# Crystals with the fluorite structure that contain oxygen and their lattice parameter a and density

For this table we took 10 crystals with the fluorite structure that contain oxygen and ran SevenNet-l3i5 calculations in SevenNet to get their lattice parameter a and density. Unlike the other columns, the mean atomic mass needed no calculation, since the formula fixed it.

```
crystal,a (Å),density (g/cm³),mean atomic mass (u)
CO2,4.4549,3.31,14.67
SiO2,4.5824,4.15,20.03
TiO2,4.8383,4.68,26.62
VO2,4.7667,5.09,27.65
ZrO2,5.1491,6.00,41.07
GeO2,4.8570,6.07,34.88
SbO2,5.2897,6.90,51.25
CeO2,5.4645,7.01,57.37
SnO2,5.1431,7.36,50.24
HfO2,5.0758,10.69,70.16
```

When we lined up lattice parameter a against mean atomic mass, the crystals with a larger lattice parameter a mostly had a higher mean atomic mass too, though not in every case. One exception was ZrO2 against HfO2. ZrO2 had the larger lattice parameter a (5.1491 Å against 5.0758 Å), yet its mean atomic mass was lower, 41.07 u against 70.16 u. Looking down the lattice parameter a column, CeO2 came out on top with 5.4645 Å, while CO2 was at the other end with 4.4549 Å.